## Films that contain titanium: density of states near the Fermi level and net spin moment per atom

We calculated the density of states near the Fermi level and net spin moment per atom of 9 films that contain titanium with r2SCAN, using VASP 6.6.1, and collected the results in the table below. The crystal structures were relaxed beforehand with PBE.

| crystal | crystal structure | film | DOS within 0.2 eV of the Fermi level (states/eV per atom) | net moment per atom (μB) |
|---|---|---|---|---|
| TiCrN2(110) | P4/mmm | 6.3 Å | 0.161 | 0.75 |
| Ti5Se2S3(11-20) | – | 8 Å, Se at the surface | 0.339 | 0.37 |
| CaTiBePb2(100) | P4/nmm | 9.0 Å | 0.332 | 0.00 |
| TiIn(11-20) | WC type | 9.3 Å | 0.650 | 0.56 |
| ZrTiCoSi2(100) | I-4m2 | 3.8 Å | 0.473 | 0.19 |
| ZrTiCrN3(010) | Imm2 | 8.8 Å | 0.279 | 0.40 |
| TiWO4(100) | Imm2 | 8.0 Å | 0.183 | 0.33 |
| TiV3Co3Si2(110) | – | 12 Å, Ti at the surface | 0.350 | 0.13 |
| Ti2CrN3(10-10) | P-3m1 | 5.2 Å | 0.420 | 0.18 |

In this set, the density of states near the Fermi level and the net spin moment per atom seem to vary independently of each other. TiCrN2(110) has the largest net spin moment per atom in the table, at 0.75 μB. CaTiBePb2(100) has the smallest net spin moment per atom, at 0.00 μB.